Computed distance to the site's neighbours and density of states near the Fermi level for a set of point defects in crystals that contain carbon

Each of the 10 point defects in crystals that contain carbon in the table has its distance to the site's neighbours and density of states near the Fermi level from a calculation with PBE, run in Quantum ESPRESSO.

```
crystal  crystal structure                                                              defect  mean distance to neighbours (Å)  DOS within 0.4 eV of the Fermi level (states/eV per atom)
MoSiC2               P-4m2                                                               25% B                             2.08                                                       0.59
Ti4WC5                R-3m                                                               20% N                             2.19                                                       0.31
Ta4NbC5               R-3m                                                               25% W                             2.21                                                       0.36
TaC                 I4/mmm  B-doped, −1.6% biaxial strain in the (001) plane, cell of 32 atoms                             2.23                                                       0.32
Zr4CN3                R-3m                                          Nb-doped, cell of 32 atoms                             2.29                                                       0.29
Zr8C3N5               Cmm2                                                            12.5% Nb                             2.29                                                       0.28
HfC                 I4/mmm                     25% Sc, +0.5% biaxial strain in the (001) plane                             2.33                                                       0.27
Ta6CN2               P-31m                                           S-doped, cell of 27 atoms                             2.33                                                       0.36
Mo4BP2C              P-3m1                                          As-doped, cell of 32 atoms                             2.65                                                       0.65
NbAlMoC              P-6m2                                                              25% Cd                             3.09                                                       0.54
```

Knowing the density of states near the Fermi level of a crystal here says little about its distance to the site's neighbours.